# Computed volume per atom and density for a set of crystals of space group I4/mmm that contain bismuth

The table below summarises the volume per atom and density of 8 crystals of space group I4/mmm that contain bismuth. All values were obtained from PBEsol calculations performed in VASP 6.6.1.

| crystal | volume per atom (Å³) | density (g/cm³) |
|---|---|---|
| NaYBi | 31.7 | 5.6 |
| Er2BiO2 | 19.9 | 9.6 |
| BaCaPd4Bi4 | 25.6 | 9.3 |
| InAu8Pd4Bi3 | 18.4 | 15.5 |
| YBiSbBrO4 | 16.3 | 7.2 |
| Tl4Bi3Sb | 29.6 | 11.0 |
| InTl5Bi6 | 29.6 | 11.2 |
| CaMnBi2 | 26.1 | 8.2 |

The volume per atom and the density do not appear to be related in any systematic way here. Density is obtained as the mean atomic mass over the volume per atom. Expressing these in u and Å³ respectively, a factor of 1.6605 converts the quotient to g/cm³. The highest density in the table belongs to InAu8Pd4Bi3 (15.5 g/cm³), and the lowest to NaYBi (5.6 g/cm³).